Consider the following 10 single layers. Their effective hole mass and band gap were calculated using GPAW at the PBEsol level, and the results are given in the table.

\begin{tabular}{lrr}
\hline
crystal & hole mass (mₑ) & band gap (eV) \\
\hline
In4SeS3 & 3.931 & 1.9 \\
ZnCdF4 & 3.100 & 4.0 \\
CsF & 1.286 & 4.5 \\
As4SeS5 & 0.521 & 1.8 \\
W3MoSe8 & 0.486 & 1.6 \\
ZnBiSbTe4 & 0.363 & 0.4 \\
Sb2AsPS8 & 0.232 & 0.7 \\
Zr2SeS3 & 0.207 & 0.7 \\
In2SbI & 0.160 & 1.1 \\
Pb8SeS7 & 0.151 & 1.4 \\
\hline
\end{tabular}

Crystals with a larger band gap tend, on the whole, to have a larger effective hole mass as well. This does not hold for every pair. Although the band gap of Pb8SeS7 (1.4 eV) is larger than that of ZnBiSbTe4 (0.4 eV), the effective hole mass of Pb8SeS7 is smaller: 0.151 mₑ against 0.363 mₑ. Looking down the band gap column, the values run from 0.4 eV for ZnBiSbTe4 up to 4.5 eV for CsF. If we group together the 3 crystals that contain antimony, their band gaps average 0.7 eV. The other crystals average 2.3 eV.